This record gives calculated Fermi velocity and density of states near the Fermi level for 8 crystals that contain titanium. The calculations were run in the unnamed code with HSE06. Structural relaxation had been done separately, with r2SCAN.

\begin{tabular}{lrrr}
\hline
crystal & structure & mean Fermi velocity (×10⁵ m/s) & DOS within 0.2 eV of the Fermi level (states/eV per atom) \\
\hline
TiN & NiAs type & 5.1 & 0.25 \\
TiN & rock salt & 9.1 & 0.33 \\
TiN & P6\_3/mmc & 6.0 & 0.39 \\
TiMo & P4/nmm & 3.9 & 1.04 \\
TiPd2Sn & Heusler & 5.0 & 0.43 \\
Ti2Mo & I4/mmm & 3.6 & 1.10 \\
ZrTiN2 & P-6m2 & 5.9 & 0.23 \\
TiPd2 & Immm & 5.4 & 0.34 \\
\hline
\end{tabular}

In most cases, the crystals with the higher Fermi velocity showed the lower density of states near the Fermi level. TiN (P6_3/mmc) and TiN (NiAs type) went against this trend. TiN (P6_3/mmc) had the higher Fermi velocity of the two (6.0 ×10⁵ m/s against 5.1 ×10⁵ m/s), yet its density of states near the Fermi level was higher: 0.39 states/eV per atom against 0.25 states/eV per atom.